I run PET-OMat-S calculations in UPET for 15 crystals of space group P-3m1, and the table shows the resulting formation energy and elastic constant C33. Keep in mind that calculations like these say nothing about whether each crystal can be made. Some exist only on paper.

| crystal | formation energy (eV/atom) | C33 (GPa) |
|---|---|---|
| VWN2 | −0.7132 | 787.59 |
| ZrTa2N3 | −1.2226 | 330.43 |
| Fe3Co2Pt | −0.0497 | 313.79 |
| TiNb3Al2Rh6 | −0.5896 | 287.17 |
| CoCu2 | 0.0974 | 274.23 |
| TiAl2Pt3 | −0.9494 | 218.77 |
| Zr4In2CN | −0.9340 | 209.22 |
| Co2PtSi6 | −0.4528 | 206.07 |
| NaAgB2C2 | 0.1604 | 185.60 |
| NiAuSb2 | −0.1843 | 162.08 |
| YZn2Si2 | −0.2999 | 113.32 |
| SrZn2Si2 | −0.0860 | 82.11 |
| GeSn2S3 | −0.3409 | 81.05 |
| Bi2SbTe3 | −0.0350 | 46.52 |
| Hf2InS3 | −1.1746 | 35.76 |

The formation energy ranges from −1.2226 eV/atom for ZrTa2N3 up to 0.1604 eV/atom for NaAgB2C2. Here the formation energy and the elastic constant C33 seem unrelated, at least in any way the table makes clear. Averaged over the crystals that contain nitrogen, 3 in all, the formation energy is −0.9566 eV/atom. For the rest it is −0.3254 eV/atom.